**Table of volume per atom and Drude plasma energy for crystals of three elements**

This entry lists 8 crystals of three elements together with their volume per atom and Drude plasma energy, which I obtained from PBEsol calculations in VASP 6.6.1.

```
crystal     structure  volume per atom (Å³)  Drude plasma energy (eV)
PtSnO2           R-3m                  14.5                       4.5
ZrVC2           P-6m2                  12.7                       3.6
PtSnSb         Pmn2_1                  23.1                       4.8
Zr2TiN3         P-3m1                  11.0                       7.3
TiVSi    half-Heusler                  17.4                       4.6
Co2PdPt          Pmmm                  12.8                       6.5
LaFe2P2        I4/mmm                  15.3                       4.1
NbCo2Ni        P4/mmm                  11.6                       3.8
```

In this set the Drude plasma energy is lowest for ZrVC2 (3.6 eV) and highest for Zr2TiN3 (7.3 eV). The Drude plasma energy and the volume per atom appear unrelated here.